## Calculated Fermi velocities for crystals of two elements

We consider 8 crystals of two elements. Their Fermi velocities were computed in PySCF 2.15.1 at the PBEsol level and are listed below. Before these calculations, all structures were relaxed with LDA. The mean atomic mass in the table was not computed. It is fixed by the chemical formula.

| crystal | structure | mean Fermi velocity (×10⁵ m/s) | mean atomic mass (u) |
|---|---|---|---|
| TmZn | CsCl type | 0.640 | 117.16 |
| NbSi2 | I4/mmm | 6.694 | 49.69 |
| YSn3 | Cu3Au type | 7.771 | 111.26 |
| EuGe2 | P6/mmm | 5.788 | 99.07 |
| NbN | wurtzite | 3.532 | 53.46 |
| LaGe2 | P6/mmm | 5.775 | 94.72 |
| GeSn | I-4m2 | 13.164 | 95.67 |
| NbN | zinc blende | 3.922 | 53.46 |

Here the mean atomic mass does not follow the Fermi velocity in any clear way. Of all entries, GeSn has the highest Fermi velocity (13.164 ×10⁵ m/s). At the other end stands TmZn, with 0.640 ×10⁵ m/s. Of the crystals listed, 3 contain germanium. Their mean Fermi velocity is 8.242 ×10⁵ m/s. The mean for the remainder is 4.512 ×10⁵ m/s.